Calculated density of states near the Fermi level and work function for films with (100) faces

For each of 14 films with (100) faces, the table gives the density of states near the Fermi level and work function as calculated with WC in SIESTA. For the structures, I used the result of a relaxation with PBEsol done before these runs.

```
crystal         crystal structure                    film  DOS within 0.2 eV of the Fermi level (states/eV per atom)  work function (eV)
BaLi2Ga2(100)              I4/mmm                   9.9 Å                                                       0.42                2.23
Pd2SiGe(100)               Pmn2_1                   3.5 Å                                                       0.42                4.73
V5S2O8(100)                     –  11 Å, S at the surface                                                       0.44                5.83
Co2NiSi6(100)                Immm                   5.7 Å                                                       0.48                4.82
TaNbN2(100)                  Imm2                   7.3 Å                                                       0.53                3.90
TiSi(100)                    Pnma                   9.7 Å                                                       0.53                2.69
Si5C(100)                    Imm2                   5.3 Å                                                       0.55                5.01
LaNiPtSi2(100)               I4mm                   8.3 Å                                                       0.57                3.96
Mo2AsP(100)                Pmn2_1                   4.9 Å                                                       0.57                4.44
TiO(100)                     C2/m                  12.3 Å                                                       0.60                2.60
HfNiSi2(100)               Pmn2_1                   5.7 Å                                                       0.60                4.14
BaAl4(100)                 I4/mmm                   6.8 Å                                                       0.62                3.28
NiGe(100)                    Pnma                   5.3 Å                                                       0.63                4.46
TiRuO4(100)                  Cmmm                   6.4 Å                                                       0.69                5.72
```

The density of states near the Fermi level does not follow the work function in any clear way here. The mean density of states near the Fermi level is 0.61 states/eV per atom for the 3 crystals that contain titanium and 0.53 states/eV per atom for all other crystals in the table.